Crystals of space group I-4: band gaps

We calculated the band gaps of 10 crystals of space group I-4 with PBE, using VASP 6.6.1. The results are given in the table. The crystal structures had been relaxed beforehand with PBEsol. The column for mean atomic mass is derived from the formula alone. The calculations say nothing about whether each of these crystals can be made. Some are known only on paper.

| crystal | band gap (eV) | mean atomic mass (u) |
|---|---|---|
| ZnSi2GeN4 | 0.000 | 31.3 |
| ZrHfSiGeO8 | 4.214 | 41.5 |
| SrCaZrRuO6 | 0.000 | 41.6 |
| SrCaTiPbO6 | 1.827 | 47.9 |
| ZrHf2TiO8 | 3.372 | 52.0 |
| LiIn2AgS4 | 1.340 | 59.1 |
| NaIn2AgS4 | 1.134 | 61.1 |
| VAlSe4 | 0.290 | 65.6 |
| Cu2ZnSnSe4 | 0.000 | 78.4 |
| MgAg2GeTe4 | 0.287 | 102.9 |

VAlSe4 and MgAg2GeTe4 have nearly the same band gap, 0.290 eV and 0.287 eV. Their mean atomic masses differ clearly, 65.6 u against 102.9 u. In this set, the mean atomic mass does not follow the band gap in any clear way. For the 4 crystals that contain oxygen, the mean band gap is 2.353 eV, against 0.508 eV for the rest.